For 6 crystals that contain nitrogen, the table gives volume per atom, density and band gap. The values come from revPBE+D3 calculations that I run in SIESTA. The column with the mean atomic mass needs no calculation beyond the formula.

| crystal | volume per atom (Å³) | density (g/cm³) | band gap (eV) | mean atomic mass (u) |
|---|---|---|---|---|
| GaInN2 (R3m) | 13.82 | 6.39 | 0.237 | 53 |
| MgSiN2 (I-42d) | 10.72 | 3.11 | 3.571 | 20 |
| Si3N4 (P6_3/m) | 10.60 | 3.14 | 4.151 | 20 |
| AlB3N4 (Imm2) | 9.56 | 2.51 | 2.369 | 14 |
| GaAlN2 (R-3m) | 8.95 | 5.79 | 2.321 | 31 |
| BN (wurtzite) | 5.93 | 3.47 | 5.398 | 12 |

The band gap ranges from 0.237 eV for GaInN2 up to 5.398 eV for BN. I see a tendency for the mean atomic mass to be lower in crystals whose band gap is larger. Si3N4 and AlB3N4 go against this: Si3N4 has the larger band gap (4.151 eV against 2.369 eV), yet its mean atomic mass is higher, 20 u against 14 u.